We calculated the electron affinity, band gap and ionisation energy of 11 films that contain sodium. The method was HSE06@PBE, and the program was GPAW 26.7.0. The results fill the table below. The crystal structures were relaxed beforehand with a different method, PBEsol.

\begin{tabular}{lrrrrr}
\hline
crystal & crystal structure & film & electron affinity (eV) & band gap (eV) & ionisation energy (eV) \\
\hline
K4NaCl5(001) & I4/m & 9.2 Å & 1.041 & 6.2 & 7.28 \\
Na2HCl(11-20) & R-3m & 5.6 Å & 1.331 & 4.0 & 5.35 \\
Na5Br2Cl3(100) & C2/m & 9.1 Å & 1.746 & 5.6 & 7.30 \\
NaInI2(010) & – & 12 Å, Na at the surface & 2.519 & 1.9 & 4.37 \\
NaAgBrCl(11-20) & R3m & 8.1 Å & 2.894 & 3.7 & 6.63 \\
NaLaCd4P4(100) & P2/m & 7.0 Å & 2.911 & 1.7 & 4.60 \\
NaInS2(11-20) & R-3m & 3.8 Å & 2.958 & 3.5 & 6.50 \\
NaZnF3(001) & Pnma & 10.8 Å & 3.063 & 6.2 & 9.25 \\
K3Na2Bi5S10(11-20) & – & 10 Å, Na at the surface & 3.482 & 1.7 & 5.21 \\
Na4SnS4(001) & P-42\_1c & 13.9 Å & 3.553 & 3.1 & 6.66 \\
Na3AsS4(001) & I-43m & 17.5 Å & 3.977 & 2.7 & 6.66 \\
\hline
\end{tabular}

Crystals with a higher ionisation energy mostly have a larger band gap as well. The rule is not strict, though. Not every crystal fits. Na3AsS4(001) has a higher ionisation energy than Na2HCl(11-20), 6.66 eV against 5.35 eV. Yet its band gap is smaller, 2.7 eV against 4.0 eV. The ionisation energy ranges from 4.37 eV for NaInI2(010) up to 9.25 eV for NaZnF3(001).